### Calculated band gap, ionisation energy and electron affinity of films that contain oxygen

This table gives 7 films that contain oxygen and their band gap, ionisation energy and electron affinity. All values come from EV93 calculations run in VASP. The calculations used structures relaxed beforehand with HSE06.

\begin{tabular}{lrrrrr}
\hline
crystal & crystal structure & film & band gap (eV) & ionisation energy (eV) & electron affinity (eV) \\
\hline
CoAs2O6(10-11) & P-31m & 6.1 Å & 1.067 & 6.0 & 4.9 \\
SrO2(100) & Cmcm & 12.9 Å & 1.925 & 3.5 & 1.6 \\
NbGaO4(010) & P2/c & 16.7 Å & 3.125 & 6.7 & 3.6 \\
Ba3Lu2O6(101) & I4/mmm & 4.2 Å & 1.891 & 3.6 & 1.7 \\
GeO2(10-11) & P3\_121 & 6.9 Å & 2.042 & 7.2 & 5.1 \\
Li2O(001) & Pnma & 14.6 Å & 2.301 & 3.4 & 1.1 \\
GaBiO3(001) & Pcca & 19.8 Å & 2.297 & 4.2 & 1.9 \\
\hline
\end{tabular}

The table shows a tendency. The larger the electron affinity, the higher the ionisation energy, in most cases. Compare CoAs2O6(10-11) and NbGaO4(010). The electron affinity is 4.9 eV for CoAs2O6(10-11) and 3.6 eV for NbGaO4(010). The ionisation energy is 6.0 eV for CoAs2O6(10-11) and 6.7 eV for NbGaO4(010). So CoAs2O6(10-11) has the larger electron affinity but the lower ionisation energy.